Maximum zone-centre phonon frequency without LO shift, Young's modulus, elastic constant C11 and Debye temperature of crystals with the cubic perovskite structure

This table gathers calculated maximum zone-centre phonon frequency without LO shift, Young's modulus, elastic constant C11 and Debye temperature for 18 crystals with the cubic perovskite structure. The calculations were done in Quantum ESPRESSO 7.5 with PBE.

```
crystal  max. phonon at Γ, no LO shift (cm⁻¹)  Young's modulus (GPa)  C11 (GPa)  elastic Debye temperature (K)
KMgH3                                 1161.09                  73.13         67                            601
CaTiO3                                 558.26                 262.61        334                            755
TiGeO3                                 540.45                 214.95        307                            609
SrZrO3                                 538.10                 225.04        313                            563
BaTaO3                                 532.16                 238.73        347                            451
PbZrO3                                 517.11                 199.54        292                            428
KTaO3                                  510.06                 302.91        417                            595
BaZrO3                                 468.94                 229.80        291                            521
KNbO3                                  467.89                 281.33        381                            699
PbTiO3                                 462.58                 231.47        280                            480
KMgF3                                  427.68                 106.43        123                            527
NaMnF3                                 402.77                  57.92        113                            363
KZnF3                                  386.28                  86.24        119                            406
RbMgF3                                 362.63                 101.64        110                            442
CsCaF3                                 325.52                  67.03         91                            319
CsHgCl3                                190.37                  27.04         44                            156
CsPbCl3                                119.89                  24.53         50                            153
CsPbI3                                  62.43                  17.22         35                            107
```

The maximum zone-centre phonon frequency without LO shift and the Debye temperature mostly rise together here. The tendency does not hold everywhere. Compare PbZrO3 and KMgF3: the maximum zone-centre phonon frequency without LO shift is 517.11 cm⁻¹ for PbZrO3 and 427.68 cm⁻¹ for KMgF3, while the Debye temperature is 428 K for PbZrO3 and 527 K for KMgF3, so the Debye temperature of PbZrO3 is lower. Likewise, SrZrO3 has a higher maximum zone-centre phonon frequency without LO shift than KNbO3 (538.10 cm⁻¹ and 467.89 cm⁻¹, respectively), while its Debye temperature is lower (563 K against 699 K). The mean maximum zone-centre phonon frequency without LO shift is 174.55 cm⁻¹ for the 4 crystals that contain caesium and 524.00 cm⁻¹ for those that do not. The maximum zone-centre phonon frequency without LO shift spans from 62.43 cm⁻¹ for CsPbI3 to 1161.09 cm⁻¹ for KMgH3.